## Crystals of two elements: band gap and effective electron mass

For 12 crystals of two elements, the band gap and effective electron mass given here were calculated with GLLB-SC, using GPAW 26.7.0. The crystal structures had been relaxed with PBE+D3(BJ) before these calculations. The mean atomic mass is taken from the formula of each crystal, not from the calculations.

```
crystal           band gap (eV)  electron mass (mₑ)  mean atomic mass (u)
ZrCl4 (P2/c)              6.006                2.96                  46.6
CdCl2 (R-3m)              5.863                0.44                  61.1
CuI (P3m1)                3.027                0.23                  95.2
GaS (P6_3/mmc)            2.594                0.57                  50.9
SnS2 (CdI2 type)          2.297                0.42                  60.9
Sb2S3 (Pnma)              2.045                0.51                  67.9
HfS3 (P2_1/m)             1.986                0.65                  68.7
HfS2 (CdI2 type)          1.814                0.62                  80.9
WS2 (R3m)                 1.381                0.54                  82.7
WS2 (P6_3/mmc)            1.364                0.52                  82.7
MoSe2 (P6_3/mmc)          1.173                0.52                  84.6
Bi2Se3 (R-3m)             0.635                0.14                 131.0
```

The mean atomic mass and the band gap tend to move in opposite directions: a higher mean atomic mass usually comes with a smaller band gap. CuI goes against this trend. Its mean atomic mass is higher than that of HfS3, 95.2 u against 68.7 u. Yet its band gap is larger, 3.027 eV against 1.986 eV. At 6.006 eV, the band gap of ZrCl4 is the largest listed here. The smallest value, 0.635 eV, is that of Bi2Se3.